## Crystals that contain ytterbium: density, formation energy and mean nearest-neighbour distance

Calculations with PET-OMat-S in UPET gave the density, formation energy and mean nearest-neighbour distance shown here. The set covers 11 crystals that contain ytterbium. The mean atomic mass was not computed in these runs. It is set by the composition.

```
crystal	mean atomic mass (u)	density (g/cm³)	formation energy (eV/atom)	mean nearest-neighbour distance (Å)
YbNi2SiGe (I4mm)	78.2	8.6	-0.7447	2.45
YbSi (Cmcm)	100.6	8.1	-0.8167	2.69
YbNiSb (half-Heusler)	117.8	9.5	-0.9056	2.72
YbPt5 (P6/mmm)	191.4	17.4	-0.6728	2.74
NaYbS2 (R-3m)	65.0	4.9	-1.8721	2.76
YbMn2Sb2 (P-3m1)	105.3	7.4	-0.2087	2.77
YbAl2Sb2 (P-3m1)	94.1	6.2	-0.2013	2.87
SrYbMg4Sb4 (P2/m)	84.5	4.9	-0.6134	2.93
YbScSb4 (Amm2)	117.5	7.6	-0.5367	3.12
CaYbMg4 (P-6m2)	51.7	3.2	-0.0533	3.18
YbBiSb (Amm2)	167.9	9.9	-0.4940	3.18
```

Top of the range in density: YbPt5, 17.4 g/cm³. Bottom: CaYbMg4, 3.2 g/cm³. A higher density usually goes with a higher mean atomic mass in this table.

YbNi2SiGe goes against this. Its density is higher than that of YbMn2Sb2 (8.6 g/cm³ against 7.4 g/cm³). Yet its mean atomic mass is lower (78.2 u against 105.3 u). YbMn2Sb2 is less dense than YbNi2SiGe, although its atoms are heavier. The reason is volume. The volume per atom of YbMn2Sb2 is 23.7 Å³. For YbNi2SiGe it is 15.2 Å³. Density is mass over volume per atom.